Table of energy above the bulk, layer spacing and mean nearest-neighbour distance for sheets that contain tellurium

We calculated the energy above the bulk, layer spacing and mean nearest-neighbour distance of 10 sheets that contain tellurium with SevenNet-0+D3(BJ), using SevenNet 0.13.0, and collected the results in the table below.

```
crystal         form  energy above the bulk (J/m²)  layer spacing (Å)  mean nearest-neighbour distance (Å)
YBiTe3      2 layers                           0.4            10.2413                                 3.05
Sb2Te3      2 layers                           0.4            10.0781                                 3.03
MnBi2Te4    2 layers                           0.4            13.7077                                 2.96
Bi3SbTe4S2  2 layers                           0.4             9.8262                                 2.91
BiSbTeSe2   3 layers                           0.5             9.6114                                 2.90
InTe        2 layers                           0.3             8.6995                                 2.83
GaInTeSe    3 layers                           0.5             8.3882                                 2.63
MoTeSe      4 layers                           0.6             6.7088                                 2.60
GaTe        2 layers                           0.3             7.6015                                 2.55
Ga4TeSe3    2 layers                           0.3             8.3258                                 2.47
```

For the mean nearest-neighbour distance, the range runs from 2.47 Å for Ga4TeSe3 up to 3.05 Å for YBiTe3. On the whole, the layer spacing goes up with the mean nearest-neighbour distance: where the mean nearest-neighbour distance is larger, the layer spacing is mostly larger too. For MoTeSe against Ga4TeSe3 it works the other way: the larger mean nearest-neighbour distance belongs to MoTeSe (2.60 Å against 2.47 Å), but the layer spacing of MoTeSe is smaller (6.7088 Å against 8.3258 Å).